I calculated the net spin moments per atom of 21 crystals that contain cobalt with PBE, using SIESTA, and the values are collected in the table below. The structures themselves come from an earlier relaxation with PBEsol. The mean atomic mass I list is simply worked out from the formula of each crystal.

```
crystal                mean atomic mass (u)  net moment per atom (μB)
InFe3Co4 (Pmmm)                          65                      1.81
Fe3Co2Ni3 (Pm)                           58                      1.57
Fe2Co3Ni3 (P-4m2)                        58                      1.51
Fe2Co3Pd3 (Fmmm)                         76                      1.50
MnCo4Ni3 (P-4m2)                         58                      1.44
Mn2CoAuGe2 (P-6m2)                       85                      1.17
Co4PdPt2Ir (P2/m)                       116                      1.07
MnCoNi3Pd3 (P-4m2)                       76                      1.07
Co2NiCu (I4/mmm)                         60                      0.98
Al2FeCo3 (P-3m1)                         48                      0.83
Co4Ni4CN (P4/mmm)                        50                      0.81
CoNiCu (I4mm)                            60                      0.74
CoNi2Cu2 (R3m)                           61                      0.46
AlCoCu (Pmmm)                            50                      0.44
InCo3Cu3Ag3Pd2 (P3m1)                    85                      0.41
Fe2CoMo3B3 (Amm2)                        55                      0.33
AlCo (WC type)                           43                      0.31
LaCoAgSi2 (I-4m2)                        72                      0.22
CoCu2Ag3Sn2 (R3m)                        93                      0.18
Li4In2CoAu (R3m)                         64                      0.08
TiCo6SiGe5 (P6mm)                        61                      0.03
```

Mean atomic mass and net spin moment per atom don't seem to be connected here in any obvious way.